### Indium-doped crystals that contain gallium: density of states near the Fermi level and change in volume per atom

Here are 11 indium-doped crystals that contain gallium. For each one the table gives the density of states near the Fermi level and change in volume per atom. These are calculated values, from PBEsol runs in VASP.

```
crystal      crystal structure                                                               defect  DOS within 0.4 eV of the Fermi level (states/eV per atom)  change in volume (%)
AlGa3PN3                  P3m1                                           In-doped, cell of 32 atoms                                                      0.064                   1.9
Al6GaSbP6                  R3m                                           In-doped, cell of 42 atoms                                                      0.087                   0.8
Al2Ga4As3N3               P3m1                                           In-doped, cell of 36 atoms                                                      0.103                   1.3
GaBi               zinc blende                                           In-doped, cell of 32 atoms                                                      0.114                   1.2
AlGaAsN                    R3m                                           In-doped, cell of 28 atoms                                                      0.173                   2.6
AlGaAu                   I-4m2  In-doped, +4.5% biaxial strain in the (001) plane, cell of 24 atoms                                                      0.294                   1.3
CaGaAgSb2                 P3m1                                           In-doped, cell of 30 atoms                                                      0.299                  −0.5
Li3Ga2Ag3                P-6m2                                           In-doped, cell of 24 atoms                                                      0.335                   2.1
MgGa3Ni4                  R-3m                                           In-doped, cell of 32 atoms                                                      0.484                   1.7
MgGaNi2                Heusler                                           In-doped, cell of 32 atoms                                                      0.570                   1.1
Nb3Ga                    Pm-3n                                           In-doped, cell of 32 atoms                                                      1.232                   1.1
```

The largest change in volume per atom belongs to In-doped AlGaAsN, with 2.6 %. The smallest change in volume per atom belongs to In-doped CaGaAgSb2, with −0.5 %. These crystals show no clear relation between density of states near the Fermi level and change in volume per atom. A near match in density of states near the Fermi level (0.294 states/eV per atom for In-doped AlGaAu, 0.299 states/eV per atom for In-doped CaGaAgSb2) does not mean a near match in change in volume per atom. Here it is 1.3 % against −0.5 %. Take the averages. The 3 crystals that contain nitrogen come to 1.9 % in change in volume per atom, and the rest to 1.1 %.